Results for films that contain silicon: ionisation energy, electron affinity and mean nearest-neighbour distance

The table below gives the ionisation energy, electron affinity and mean nearest-neighbour distance of 9 films that contain silicon, all calculated with PBEsol in Quantum ESPRESSO 7.5.

```
crystal	crystal structure	film	ionisation energy (eV)	electron affinity (eV)	mean nearest-neighbour distance (Å)
SiO2(010)	Pna2_1	14.1 Å	8.01	4.21	1.602
LaNbSi2O8(100)	I-4m2	6.9 Å	7.20	4.60	1.730
SiGeO4(110)	I4_1md	4.3 Å	8.68	5.48	1.743
MgSiN2(11-20)	R3m	6.2 Å	4.97	3.26	1.761
MgSiO3(100)	C2/m	15.5 Å	6.56	3.26	1.774
Hf3SiO8(100)	Cmmm	9.9 Å	6.42	4.58	1.904
SrSiN2(010)	P2_1/c	10.9 Å	3.68	1.59	1.907
K2SiF6(110)	Fm-3m	8.6 Å	8.33	1.48	1.940
CaMgSi(001)	Pnma	12.4 Å	2.64	2.53	2.773
```

If you compare two crystals, the one with the larger mean nearest-neighbour distance usually has the smaller electron affinity. SiGeO4(110) has a larger mean nearest-neighbour distance than SiO2(010) (1.743 Å against 1.602 Å), but its electron affinity, 5.48 eV, is larger than that of SiO2(010), 4.21 eV.